For 12 crystals that contain boron, the density of states near the Fermi level and mean nearest-neighbour distance were calculated with LDA, using CP2K 2026.2, and are listed below. The mean atomic mass is taken from the formula, not calculated.

| crystal | structure | DOS within 0.2 eV of the Fermi level (states/eV per atom) | mean atomic mass (u) | mean nearest-neighbour distance (Å) |
|---|---|---|---|---|
| Ga3InBBi5 | R3m | 0.126 | 138 | 2.6205 |
| GaB2Sb3 | P3m1 | 0.111 | 76 | 2.3072 |
| Ga3BAs4 | P3m1 | 0.021 | 65 | 2.2899 |
| Al2InBAs4 | P3m1 | 0.040 | 60 | 2.3279 |
| Ga3BAs3N | Cm | 0.105 | 57 | 2.0204 |
| CdCoB2 | Amm2 | 0.554 | 48 | 1.9959 |
| GeB | Iba2 | 0.128 | 42 | 1.8942 |
| MoB2 | P6/mmm | 0.466 | 39 | 1.9461 |
| MgInB2C2 | Pmm2 | 0.174 | 31 | 1.8952 |
| TiVB2 | P4/mmm | 0.371 | 30 | 2.1583 |
| Cr3B4 | Immm | 0.619 | 28 | 1.8952 |
| YB6 | Pm-3m | 0.116 | 22 | 1.8011 |

Ordering the crystals by mean atomic mass shows that the mean nearest-neighbour distance is generally larger where the mean atomic mass is higher. The tendency does not hold for GeB compared with TiVB2. Although the mean atomic mass of GeB is higher, at 42 u against 30 u, its mean nearest-neighbour distance of 1.8942 Å is smaller than the 2.1583 Å of TiVB2. The mean nearest-neighbour distance is largest for Ga3InBBi5, at 2.6205 Å, and smallest for YB6, at 1.8011 Å.